This table holds calculated distance to the site's neighbours, maximum gap near the Fermi level and substitution energy for 14 point defects in crystals that contain zinc. The method is PBE, the unnamed program.

| crystal | crystal structure | defect | mean distance to neighbours (Å) | max. gap near the Fermi level (eV) | substitution energy (eV) |
|---|---|---|---|---|---|
| Mg2ZnCdO4 | Cm | La-doped, cell of 32 atoms | 2.2870 | 0.99 | −0.670 |
| ZnO | wurtzite | F-doped, cell of 36 atoms | 2.2143 | 0.67 | −0.117 |
| MgZnCd2S2O2 | Amm2 | Cl-doped, cell of 32 atoms | 2.4492 | 1.11 | 0.207 |
| Zn3CdTe2SeS | Cm | Br-doped, cell of 32 atoms | 2.8929 | 0.70 | 0.845 |
| Zn2CdTe3 | P3m1 | Au-doped, cell of 24 atoms | 2.7455 | 0.50 | 1.227 |
| MgZnSn4O10 | Amm2 | Ga-doped, cell of 48 atoms | 2.0610 | 1.28 | 1.344 |
| MgZnSe2 | R3m | Ag-doped, cell of 28 atoms | 2.6489 | 1.42 | 1.991 |
| Zn3SeS2 | P3m1 | I-doped, cell of 48 atoms | 2.7944 | 1.46 | 2.101 |
| Zn3Cd3Se2S4 | P3m1 | P-doped, cell of 36 atoms | 2.4552 | 0.90 | 2.238 |
| Zn2Cd2SeS3 | P3m1 | N-doped, cell of 32 atoms | 2.0540 | 0.78 | 3.494 |
| KZnF3 | cubic perovskite | Ag-doped, cell of 40 atoms | 2.2164 | 2.82 | 4.014 |
| MgZnSiGeO6 | R3 | Cd-doped, cell of 40 atoms | 2.2647 | 3.03 | 4.030 |
| Mg4ZnO5 | R-3m | Cl-doped, cell of 40 atoms | 2.4122 | 2.58 | 5.327 |
| Mg3ZnO4 | R-3m | H-doped, cell of 72 atoms | 2.2448 | 3.15 | 6.283 |

The substitution energy mostly rises with the maximum gap near the Fermi level: a larger maximum gap near the Fermi level tends to mean a higher substitution energy. La-doped Mg2ZnCdO4 and Au-doped Zn2CdTe3 run against this: La-doped Mg2ZnCdO4 has the larger maximum gap near the Fermi level (0.99 eV against 0.50 eV), yet its substitution energy is lower (−0.670 eV against 1.227 eV). Likewise, Ga-doped MgZnSn4O10 combines a larger maximum gap near the Fermi level than N-doped Zn2Cd2SeS3 (1.28 eV against 0.78 eV) with a lower substitution energy (1.344 eV against 3.494 eV).

Only neutral defects are considered, and atoms added or removed are exchanged with the pure elements.